Here we turn to 11 crystals that contain copper. Their densities of states near the Fermi level, as listed in the table, come from calculations with PBE+D3 performed in CP2K. Relaxation of the crystal structures had been carried out with PBE before the present calculations. Unlike the other columns, the mean atomic mass requires no calculation, since it is fixed by the formula.

| crystal | structure | mean atomic mass (u) | DOS within 0.2 eV of the Fermi level (states/eV per atom) |
|---|---|---|---|
| Cd3CuO4 | C2/m | 58.10 | 0.043 |
| Sr2CuO3 | Immm | 47.80 | 0.121 |
| CeCuAgGe2 | I-4m2 | 91.36 | 0.239 |
| GaCuSeS | P3m1 | 61.08 | 0.261 |
| Cu3Sn | P6_3/mmc | 77.34 | 0.262 |
| CuAg5Sn2 | Pmm2 | 105.04 | 0.286 |
| CuGeO2 | Cmc2_1 | 42.04 | 0.316 |
| Cu2AgAuSn2 | I4mm | 111.56 | 0.337 |
| Al4Cu | C2/m | 34.29 | 0.343 |
| Mg2Cu3Au | R-3m | 72.70 | 0.430 |
| Mg3Cu2O5 | Immm | 28.00 | 0.509 |

- No clear relation between density of states near the Fermi level and mean atomic mass emerges from this table.
- Similar as they are in density of states near the Fermi level (0.337 states/eV per atom for Cu2AgAuSn2, 0.343 states/eV per atom for Al4Cu), these two crystals are far apart in mean atomic mass (111.56 u and 34.29 u).
- The density of states near the Fermi level ranges from 0.043 states/eV per atom for Cd3CuO4 to 0.509 states/eV per atom for Mg3Cu2O5.